This table lists the maximum gap near the Fermi level and distance to the site's neighbours of 12 point defects in crystals that contain silicon. All values were calculated with PBEsol in GPAW 26.7.0.

| crystal | crystal structure | defect | max. gap near the Fermi level (eV) | mean distance to neighbours (Å) |
|---|---|---|---|---|
| SiC | wurtzite | 12.5% N | 2.115 | 1.92 |
| HfSi4GeN8 | F-43m | 12.5% O | 1.935 | 2.03 |
| Si2GeN4 | Imma | O-doped, cell of 28 atoms | 1.740 | 2.02 |
| SiO2 | P4_2/mnm | P-doped, cell of 24 atoms | 1.268 | 2.08 |
| Si | diamond | Ge-doped, cell of 32 atoms | 0.465 | 2.40 |
| SiGe | R-3m | Sb-doped, cell of 28 atoms | 0.426 | 2.60 |
| Si2Ge | Cm | Sn-doped, cell of 36 atoms | 0.418 | 2.55 |
| CdCu2SiSe4 | I-4 | Ag-doped, cell of 32 atoms | 0.410 | 2.56 |
| Si3Ge2 | R3m | Ga-doped, cell of 30 atoms | 0.379 | 2.42 |
| Si3Ge | C2/m | Al-doped, cell of 32 atoms | 0.348 | 2.44 |
| Si7Ge3 | R3m | Sn-doped, cell of 30 atoms | 0.325 | 2.55 |
| Si7Ge5 | R3 | Sn-doped, cell of 24 atoms | 0.233 | 2.56 |

- Which crystal has the largest distance to the site's neighbours? It is Sb-doped SiGe, at 2.60 Å. The smallest belongs to SiC with 12.5% N, at 1.92 Å.
- A rough rule holds in this set. A larger maximum gap near the Fermi level tends to come with a smaller distance to the site's neighbours. Treat it as a tendency only.
- Here is a case that breaks the rule. Sb-doped SiGe has a maximum gap near the Fermi level of 0.426 eV, Al-doped Si3Ge one of 0.348 eV. So the maximum gap near the Fermi level is larger for Sb-doped SiGe. Its distance to the site's neighbours is 2.60 Å, though, and that is larger than 2.44 Å for Al-doped Si3Ge.